### Volumes per atom computed for crystals that contain gallium

For 9 crystals that contain gallium, the table reports the volumes per atom, computed at the r2SCAN level in the unnamed plane-wave code. The mean atomic mass is determined by the formula and is therefore independent of the method used.

```
crystal              mean atomic mass (u)  volume per atom (Å³)
GaIn4Bi3As2 (I-4m2)                 130.6                32.919
GaInTe2 (I4/mcm)                    109.9                30.928
AlGaIn3Sb5 (R3m)                    105.0                32.763
Ga3Pd7 (C2/m)                        95.4                14.653
Ga6As5N (P31m)                       67.2                20.372
AgGaS2 (R3m)                         60.4                19.074
Ti5Ga4 (P6_3/mcm)                    57.6                15.887
Ga3InAsPN2 (Cm)                      57.2                16.943
Sc3GaO6 (R3)                         30.1                11.147
```

Of the crystals listed, GaIn4Bi3As2 has the largest volume per atom (32.919 Å³) and Sc3GaO6 the smallest (11.147 Å³). Crystals with a higher mean atomic mass tend to have a larger volume per atom as well, although the relation is not strict. The tendency does not hold for Ga3Pd7 and AgGaS2. Although the mean atomic mass of Ga3Pd7 is higher (95.4 u compared with 60.4 u), its volume per atom, 14.653 Å³, is smaller than that of AgGaS2, 19.074 Å³. The 4 crystals that contain indium have a mean volume per atom of 28.388 Å³, compared with 16.227 Å³ for the others.